# Crystals of space group P-6m2 that contain carbon: elastic constant C44 and elastic constant C11

This table collects calculated elastic constant C44 and elastic constant C11 for 9 crystals of space group P-6m2 that contain carbon, obtained with PBEsol as implemented in GPAW. The column of mean atomic mass derives from the chemical formula rather than from the calculations.

```
crystal    mean atomic mass (u)  C44 (GPa)  C11 (GPa)
W2MoC3                     83.3     305.63      701.2
TaW2C3                     97.4     233.57      647.8
TaMoC2                     75.2     174.35      559.0
TaNbC2                     74.5      67.03      501.4
Ti4AlCdC2                  44.4      57.68      299.5
Ga3InC3                    51.4       6.86      230.9
KAgMo2C2                   60.5      37.49      184.1
Ge3C                       57.5      44.49      127.3
Ca2Y2As2C                  60.0      29.33       94.8
```

In general, a higher elastic constant C44 goes with a higher elastic constant C11 in this table, though not in every case. For Ge3C and Ga3InC3, the tendency is reversed. Although Ge3C has the higher elastic constant C44 (44.49 GPa against 6.86 GPa), its elastic constant C11 of 127.3 GPa is lower than that of Ga3InC3, 230.9 GPa.